### A worked example: elastic constant C12, maximum zone-centre phonon frequency without LO shift and lattice parameter a in crystals with the Heusler structure that contain silver

We calculated the elastic constant C12, maximum zone-centre phonon frequency without LO shift and lattice parameter a of 11 crystals with the Heusler structure that contain silver with PET-OMAD-S, running the calculations in UPET. The table gathers the results.

| crystal | C12 (GPa) | max. phonon at Γ, no LO shift (cm⁻¹) | a (Å) |
|---|---|---|---|
| Ni2AgSn | 146.2 | 212.46 | 6.0794 |
| LiAg2Si | 80.7 | 354.72 | 6.1669 |
| TiZnAg2 | 112.8 | 215.48 | 6.3082 |
| LiTiAg2 | 78.1 | 368.63 | 6.3251 |
| MgZnAg2 | 81.6 | 248.93 | 6.3754 |
| ScAlAg2 | 89.2 | 235.60 | 6.5079 |
| Mg2ZnAg | 56.6 | 242.89 | 6.5299 |
| ScInAg2 | 85.6 | 201.32 | 6.6759 |
| YAlAg2 | 78.1 | 198.41 | 6.7379 |
| YInAg2 | 74.1 | 163.21 | 6.8765 |
| YAg2Sn | 77.7 | 154.97 | 6.9076 |

There is a tendency here, though not a strict law. A larger lattice parameter a generally goes with a lower maximum zone-centre phonon frequency without LO shift. Not every pair follows this rule. MgZnAg2 has a larger lattice parameter a than Ni2AgSn (6.3754 Å against 6.0794 Å), yet its maximum zone-centre phonon frequency without LO shift is higher: 248.93 cm⁻¹ against 212.46 cm⁻¹.